The table lists the formation energy, density and volume per atom of 9 crystals that contain antimony, as calculated with PBEsol in GPAW. Values of mean atomic mass are taken from the formula and were not calculated.

```json
[
  {"crystal": "TaNbSb4", "structure": "P2/m", "mean atomic mass (u)": 127, "formation energy (eV/atom)": -0.274, "density (g/cm³)": 9.555, "volume per atom (Å³)": 22.0},
  {"crystal": "AlGaTlSb3", "structure": "Imm2", "mean atomic mass (u)": 111, "formation energy (eV/atom)": -0.018, "density (g/cm³)": 5.926, "volume per atom (Å³)": 31.1},
  {"crystal": "InNi6SnBiSb", "structure": "Pmm2", "mean atomic mass (u)": 92, "formation energy (eV/atom)": -0.102, "density (g/cm³)": 9.818, "volume per atom (Å³)": 15.5},
  {"crystal": "ScSb", "structure": "rock salt", "mean atomic mass (u)": 83, "formation energy (eV/atom)": -0.994, "density (g/cm³)": 5.684, "volume per atom (Å³)": 24.4},
  {"crystal": "Ti3Nb3SnSb", "structure": "R3", "mean atomic mass (u)": 83, "formation energy (eV/atom)": -0.345, "density (g/cm³)": 7.822, "volume per atom (Å³)": 17.6},
  {"crystal": "PbSbO3", "structure": "Fm-3m", "mean atomic mass (u)": 75, "formation energy (eV/atom)": -1.189, "density (g/cm³)": 8.620, "volume per atom (Å³)": 14.5},
  {"crystal": "NaLaMg4Sb4", "structure": "P2/m", "mean atomic mass (u)": 75, "formation energy (eV/atom)": -0.622, "density (g/cm³)": 4.368, "volume per atom (Å³)": 28.4},
  {"crystal": "AlGaSbAs", "structure": "Pmm2", "mean atomic mass (u)": 73, "formation energy (eV/atom)": -0.219, "density (g/cm³)": 4.716, "volume per atom (Å³)": 25.8},
  {"crystal": "Fe3Sb", "structure": "Cu3Au type", "mean atomic mass (u)": 72, "formation energy (eV/atom)": 0.115, "density (g/cm³)": 8.979, "volume per atom (Å³)": 13.4}
]
```

The density is highest for InNi6SnBiSb and lowest for NaLaMg4Sb4, with values of 9.818 g/cm³ and 4.368 g/cm³ respectively. Where the density is higher, the volume per atom is usually smaller. Not all crystals follow this pattern. For TaNbSb4, the density is 9.555 g/cm³ and thus higher than the 8.620 g/cm³ of PbSbO3, while the volume per atom of TaNbSb4 (22.0 Å³) is larger than that of PbSbO3 (14.5 Å³). A mean atomic mass of 127 u is found for TaNbSb4, against 75 u for PbSbO3. Because density is mean atomic mass over volume per atom, this heavier mass makes TaNbSb4 the denser of the two, even with its larger volume per atom.